Copper interstitials and their calculated maximum shift of a host atom and maximum atomic spin moment

For 13 copper interstitials, we calculated the maximum shift of a host atom and maximum atomic spin moment with PBEsol, using VASP, and collect the results in the following table.

| crystal | crystal structure | defect | max. shift of a host atom (Å) | max. spin moment of an atom (μB) |
|---|---|---|---|---|
| ZnSiN2 | P3m1 | Cu interstitial, cell of 37 atoms | 2.004 | 0.229 |
| Zr2HfTiO8 | I-4 | Cu interstitial, cell of 25 atoms | 0.228 | 0.409 |
| Si2N2O | Cmc2_1 | Cu interstitial, cell of 31 atoms | 0.168 | 0.267 |
| Fe3PO7 | R3m | Cu interstitial, cell of 34 atoms | 0.236 | 4.019 |
| SiO2 | P4_12_12 | Cu interstitial, cell of 25 atoms | 0.056 | 0.284 |
| Li2ZrF6 | P-31m | Cu interstitial, cell of 28 atoms | 0.499 | 0.188 |
| Li3VO4 | Pmn2_1 | Cu interstitial, cell of 33 atoms | 1.806 | 0.337 |
| K2NiO2 | I4/mmm | Cu interstitial, −1% biaxial strain in the (001) plane, cell of 26 atoms | 0.614 | 1.193 |
| LiNbF6 | R-3 | Cu interstitial, −2% biaxial strain in the (0001) plane, cell of 33 atoms | 0.344 | 0.214 |
| CeO2 | fluorite | Cu interstitial, cell of 25 atoms | 0.064 | 0.160 |
| Ce2O3 | P-3m1 | Cu interstitial, cell of 31 atoms | 0.100 | 0.871 |
| MoSi3C4 | P3m1 | Cu interstitial, cell of 33 atoms | 0.181 | 0.000 |
| LiCl | R-3m | Cu interstitial, +1% biaxial strain in the (111) plane, cell of 33 atoms | 0.328 | 0.221 |

We find no clear connection between the maximum shift of a host atom and the maximum atomic spin moment for these crystals. The maximum shift of a host atom is largest for the Cu interstitial in ZnSiN2 (2.004 Å) and smallest for the Cu interstitial in SiO2 (0.056 Å).